The table below lists the minimum optical phonon frequency, shear modulus and bulk modulus of 12 crystals that contain boron. All values were calculated with LDA in Quantum ESPRESSO 7.5.

| crystal | min. optical phonon at Γ (cm⁻¹) | shear modulus (GPa) | bulk modulus (GPa) |
|---|---|---|---|
| AlBAsN (P-6m2) | -73.91 | 46 | 80.9 |
| LaSc3B (Pm-3m) | 41.36 | 27 | 68.2 |
| Ga2BP3 (P3m1) | 75.47 | 68 | 106.2 |
| AlB2SbP2 (P3m1) | 93.98 | 78 | 112.0 |
| KLi2BN2 (I4/mmm) | 99.32 | 32 | 66.4 |
| GaB2P3 (P3m1) | 106.04 | 87 | 129.0 |
| LiBS2 (P3m1) | 123.92 | 23 | 68.2 |
| InB2N3 (P3m1) | 146.30 | 122 | 244.7 |
| HfBN2Cl (I-4m2) | 163.39 | 33 | 158.6 |
| BP (wurtzite) | 212.96 | 169 | 175.8 |
| B2PN (P-4m2) | 409.65 | 223 | 241.8 |
| ZrB2 (P6/mmm) | 467.51 | 250 | 260.9 |

The bulk modulus and the shear modulus tend to go together here. Where the bulk modulus is higher, the shear modulus is mostly higher as well. Compare HfBN2Cl with Ga2BP3: the bulk modulus of HfBN2Cl is higher (158.6 GPa against 106.2 GPa), while its shear modulus is lower (33 GPa against 68 GPa). This runs against the tendency. A similar bulk modulus does not guarantee a similar shear modulus. For InB2N3 and B2PN the bulk modulus is 244.7 GPa and 241.8 GPa, while the shear modulus is 122 GPa and 223 GPa.

When checking the phonon frequencies below, look first for negative entries. Each of them marks an imaginary frequency, which means the structure is not stable in the form listed.